Computed bulk modulus, density of states near the Fermi level and shear modulus for crystals that contain platinum

For 10 crystals that contain platinum, the table reports the bulk modulus, density of states near the Fermi level and shear modulus as calculated with PBEsol in the unnamed plane-wave code.

\begin{tabular}{lrrrr}
\hline
crystal & structure & bulk modulus (GPa) & DOS within 0.2 eV of the Fermi level (states/eV per atom) & shear modulus (GPa) \\
\hline
AgPtBi2 & P-3m1 & 87.26 & 0.36 & 24 \\
HfAu7Pt & Imm2 & 176.25 & 0.49 & 25 \\
PdPtSn8 & C222 & 71.15 & 0.35 & 31 \\
Ag3Pt & I4/mmm & 153.19 & 0.30 & 44 \\
Cu6PtRh & P-6m2 & 194.80 & 0.59 & 47 \\
ZnAgPt2 & Pmmm & 194.75 & 0.35 & 49 \\
Fe4Co3Pt & Im-3m & 220.48 & 1.09 & 56 \\
Ta8Pt & I4/mmm & 222.24 & 0.71 & 82 \\
Mg2TaPt3 & P4/mmm & 162.48 & 0.41 & 84 \\
PtRu5 & R32 & 340.30 & 0.83 & 185 \\
\hline
\end{tabular}

- The density of states near the Fermi level ranges from 0.30 states/eV per atom for Ag3Pt to 1.09 states/eV per atom for Fe4Co3Pt.
- A higher bulk modulus generally goes along with a higher density of states near the Fermi level in this table, although the trend is not strict.
- ZnAgPt2 runs against this trend. Its bulk modulus is higher than that of Mg2TaPt3 (194.75 GPa against 162.48 GPa), yet its density of states near the Fermi level is lower (0.35 states/eV per atom against 0.41 states/eV per atom).
- Among the crystals that contain silver, 3 in number, the density of states near the Fermi level averages 0.34 states/eV per atom. Among the rest it averages 0.64 states/eV per atom.